Using VASP 6.6.1 with PBE, the mean nearest-neighbour distance, formation energy and density were calculated for 6 crystals of space group R3m that contain arsenic. The table shows the results.

```
crystal,mean nearest-neighbour distance (Å),formation energy (eV/atom),density (g/cm³)
Al5Sb3As2,2.577,-0.26,3.923
Al2GaIn4As7,2.559,-0.30,4.868
Al8Bi4As3P,2.536,-0.14,4.903
AlIn4Sb2As3,2.659,-0.20,5.105
Ga7Sb4As3,2.563,-0.21,5.199
Sb3As5,2.652,0.01,5.906
```

- In most cases, a crystal with a higher formation energy also has a higher density.
- Against this tendency, Al8Bi4As3P has a higher formation energy than Ga7Sb4As3 (-0.14 eV/atom against -0.21 eV/atom) and still a lower density (4.903 g/cm³ against 5.199 g/cm³).
- Looking at the density column, the highest value belongs to Sb3As5 (5.906 g/cm³) and the lowest to Al5Sb3As2 (3.923 g/cm³).